**Calculation record: density of states near the Fermi level and Fermi velocity of crystals of space group R-3m**

Listed below are 8 crystals of space group R-3m with their density of states near the Fermi level and Fermi velocity, calculated in VASP at the r2SCAN+rVV10 level. The structures used here come from a prior relaxation with PBE. The column of mean atomic mass is derived from the formula alone.

```
crystal  mean atomic mass (u)  DOS within 0.2 eV of the Fermi level (states/eV per atom)  mean Fermi velocity (×10⁵ m/s)
Ga2TeS                     75                                                       0.44                           8.222
In2SbAs                   107                                                       0.52                           7.781
Al3Ni                      35                                                       0.29                           6.920
NbCu                       78                                                       0.85                           5.583
TaCu                      122                                                       0.72                           5.466
ScVC2                      30                                                       0.19                           4.588
TiVC2                      31                                                       0.39                           4.235
FePd                       81                                                       0.85                           3.970
```

As a tendency, the crystals with the higher densities of states near the Fermi level also have the higher mean atomic masses. Compared with In2SbAs, NbCu has a higher density of states near the Fermi level (0.85 states/eV per atom against 0.52 states/eV per atom) but a mean atomic mass that is lower (78 u against 107 u). This pair runs against the tendency.